# Calculated values of maximum gap near the Fermi level and outward shift of the neighbours for point defects in crystals that contain gallium

The maximum gap near the Fermi level and outward shift of the neighbours shown in the table for 12 point defects in crystals that contain gallium are not measured but computed, using PBEsol as implemented in GPAW.

| crystal | crystal structure | defect | max. gap near the Fermi level (eV) | mean outward shift of neighbours (Å) |
|---|---|---|---|---|
| AlGaAg2S4 | I-4 | Al-on-Ga antisite, cell of 32 atoms | 1.398 | −0.035 |
| Ga2Se3 | Cc | Se vacancy (site 1 of 3), cell of 29 atoms | 1.202 | −0.156 |
| Al2GaAs3 | Imm2 | Al vacancy, cell of 29 atoms | 1.140 | −0.256 |
| AlGa2As3 | Imm2 | Al-on-Ga antisite, cell of 30 atoms | 0.956 | −0.005 |
| AgGaS2 | I-42d | Ga vacancy, cell of 31 atoms | 0.946 | −0.113 |
| GaAlAs2 | R3m | Ga vacancy, cell of 27 atoms | 0.822 | −0.276 |
| Zn2GaCuSe4 | I-42m | Ga vacancy, cell of 31 atoms | 0.684 | −0.153 |
| AlGaAg2Se4 | I-4 | Ag-on-Ga antisite, cell of 32 atoms | 0.570 | 0.107 |
| Ga3AlAs4 | P3m1 | Ga-on-Al antisite, cell of 32 atoms | 0.548 | 0.006 |
| GaAs | zinc blende | As vacancy, cell of 31 atoms | 0.425 | −0.267 |
| GaInTeSe | – | Ga vacancy, sheet, cell of 35 atoms | 0.414 | −0.561 |
| AlGaInAs3 | P3m1 | Al-on-Ga antisite, cell of 24 atoms | 0.311 | −0.007 |

Comparing the outward shift of the neighbours with the maximum gap near the Fermi level across the table, we find no consistent pattern connecting them. The two ends of the table in outward shift of the neighbours are the Ag-on-Ga antisite in AlGaAg2Se4, with 0.107 Å, and the Ga vacancy in GaInTeSe, with −0.561 Å, the former having the largest outward shift of the neighbours and the latter the smallest outward shift of the neighbours. Grouping the table in two, the 7 crystals that contain aluminium reach a mean outward shift of the neighbours of −0.067 Å, and the other crystals one of −0.250 Å. The Se vacancy in Ga2Se3 and the Ga vacancy in Zn2GaCuSe4 have nearly the same outward shift of the neighbours, −0.156 Å and −0.153 Å, yet their maximum gap near the Fermi level differs clearly, at 1.202 eV and 0.684 eV respectively.